# Antimony-doped crystals: maximum gap near the Fermi level, change in volume per atom and substitution energy from calculation

The table lists the calculated maximum gap near the Fermi level, change in volume per atom and substitution energy of 8 antimony-doped crystals, obtained at the PBEsol level with VASP.

| crystal | crystal structure | defect | max. gap near the Fermi level (eV) | change in volume (%) | substitution energy (eV) |
|---|---|---|---|---|---|
| Al2GaIn2P5 | R3m | Sb-doped, cell of 30 atoms | 1.17 | 1.79 | 0.7 |
| NaSnN | P6_3mc | Sb-doped, cell of 24 atoms | 0.85 | 1.00 | 1.0 |
| Pb6Te5Se | P-3m1 | Sb-doped, cell of 36 atoms | 0.39 | -0.52 | 1.2 |
| ZnSiAs2 | I-42d | Sb-doped, cell of 32 atoms | 0.39 | 2.64 | 1.4 |
| GeO2 | P4_2/mnm | Sb-doped, cell of 24 atoms | 0.76 | 5.86 | 2.4 |
| CsMo3S3 | P6_3/m | Sb-doped, cell of 28 atoms | 0.48 | 2.72 | 3.6 |
| SiC | wurtzite | Sb-doped, cell of 48 atoms | 1.58 | 4.29 | 7.3 |
| C | diamond | Sb-doped, +0.5% biaxial strain in the (111) plane, cell of 32 atoms | 3.00 | 4.67 | 15.0 |

The change in volume per atom ranged from -0.52 % for Sb-doped Pb6Te5Se to 5.86 % for Sb-doped GeO2. Crystals with a higher substitution energy mostly had a larger change in volume per atom as well. Not every pair followed this tendency. Sb-doped Pb6Te5Se had the higher substitution energy (1.2 eV against 0.7 eV for Sb-doped Al2GaIn2P5), yet its change in volume per atom was smaller: -0.52 % against 1.79 %. A similar departure appeared when Sb-doped SiC was set beside Sb-doped GeO2. Although the substitution energy of Sb-doped SiC was higher, at 7.3 eV to 2.4 eV, its change in volume per atom was smaller, at 4.29 % against 5.86 %. The defects were neutral, and their energies referred to atoms exchanged with the pure elements.